Here 12 films with (100) faces that contain nitrogen are set side by side by their surface energy and ionisation energy. Every value was computed with PBE using Quantum ESPRESSO.

\begin{tabular}{lrrrr}
\hline
crystal & crystal structure & film & surface energy (J/m²) & ionisation energy (eV) \\
\hline
MgSiN2(100) & Pna2\_1 & 13.3 Å & 1.85 & 4.79 \\
Mg3PN(100) & Pnma & 8.9 Å & 1.04 & 3.39 \\
LiSiNO(100) & Pca2\_1 & 13.1 Å & 1.52 & 5.97 \\
YSc5N6(100) & C2/m & 13.8 Å & 1.32 & 3.77 \\
GaAlN2(100) & Pca2\_1 & 13.7 Å & 1.86 & 5.65 \\
MgGeN2(100) & Pna2\_1 & 11.1 Å & 1.59 & 4.83 \\
InAlN2(100) & Pna2\_1 & 11.5 Å & 1.58 & 5.23 \\
YAlGaN3(100) & P2\_1 & 10.2 Å & 1.57 & 3.77 \\
ZnGeN2(100) & Pna2\_1 & 5.5 Å & 1.34 & 5.66 \\
YScAlN3(100) & C2/m & 9.6 Å & 1.97 & 3.19 \\
GaInN2(100) & Pmn2\_1 & 8.5 Å & 1.24 & 5.43 \\
ScIn2N3(100) & Cmc2\_1 & 5.3 Å & 1.34 & 5.09 \\
\hline
\end{tabular}

The highest surface energy in the table belongs to YScAlN3(100), at 1.97 J/m², while Mg3PN(100) sits at the other end with 1.04 J/m². Comparing the surface energy with the ionisation energy reveals no obvious pattern among these crystals.